We calculated the maximum shift of a host atom and gap between filled and empty levels of 11 point defects in crystals that contain oxygen with PBEsol in the unnamed plane-wave code, and the results are listed below.

| crystal | crystal structure | defect | max. shift of a host atom (Å) | gap between filled and empty levels (eV) |
|---|---|---|---|---|
| SiO2 | C2 | O vacancy (site 2 of 5), cell of 35 atoms | 0.215 | 4.7 |
| Si2N2O | Cmc2_1 | O vacancy, cell of 39 atoms | 0.255 | 4.3 |
| ScAlGa2O6 | R3 | Al-on-Sc antisite, cell of 40 atoms | 0.164 | 3.8 |
| K3TaO8 | I-42m | O vacancy (5-fold site), cell of 23 atoms | 0.609 | 3.2 |
| Al3GaO6 | Cm | O vacancy (site 2 of 6), cell of 29 atoms | 0.171 | 3.0 |
| SiGeSn2O8 | P2 | Ge-on-Si antisite, cell of 48 atoms | 0.098 | 2.0 |
| CaZnO2 | P3m1 | Zn interstitial, cell of 37 atoms | 2.096 | 1.2 |
| MgCoGeO4 | Imma | O vacancy (next to 1 Co, 1 Ge and 2 Mg), cell of 27 atoms | 0.184 | 0.2 |
| HfTiPb2O6 | Pmm2 | Ti-on-Pb antisite, cell of 30 atoms | 0.687 | 0.1 |
| Ba2CaWO6 | I4/m | O vacancy (6-fold site), cell of 29 atoms | 0.111 | 0.0 |
| ZrHf3O8 | Pmm2 | Hf vacancy (site 2 of 2), cell of 23 atoms | 0.180 | 0.0 |

The gap between filled and empty levels does not follow the maximum shift of a host atom in any obvious way across this set of crystals. The maximum shift of a host atom ranges from 0.098 Å for the Ge-on-Si antisite in SiGeSn2O8 up to 2.096 Å for the Zn interstitial in CaZnO2.